Films that contain platinum: surface energy and net spin moment per atom

Listed here are 6 films that contain platinum together with their surface energy and net spin moment per atom, each calculated with r2SCAN in the unnamed plane-wave code.

| crystal | crystal structure | film | surface energy (J/m²) | net moment per atom (μB) |
|---|---|---|---|---|
| Fe3Pt(311) | Cu3Au type | 6.6 Å | 2.29 | 2.397 |
| GdPt3(111) | Cu3Au type | 4.7 Å | 1.50 | 1.765 |
| Co3Ni2Pt(001) | I4_1/amd | 10.5 Å | 2.58 | 1.302 |
| MnPt3(111) | Cu3Au type | 11.3 Å | 1.78 | 1.206 |
| Ni4PdPt2(11-20) | R3m | 6.6 Å | 2.03 | 0.698 |
| VPt3(111) | Cu3Au type | 13.6 Å | 1.92 | 0.290 |

Of the crystals in the table, Fe3Pt(311) has the largest net spin moment per atom (2.397 μB) and VPt3(111) the smallest (0.290 μB). The surface energy and the net spin moment per atom do not appear to be related in any clear way here.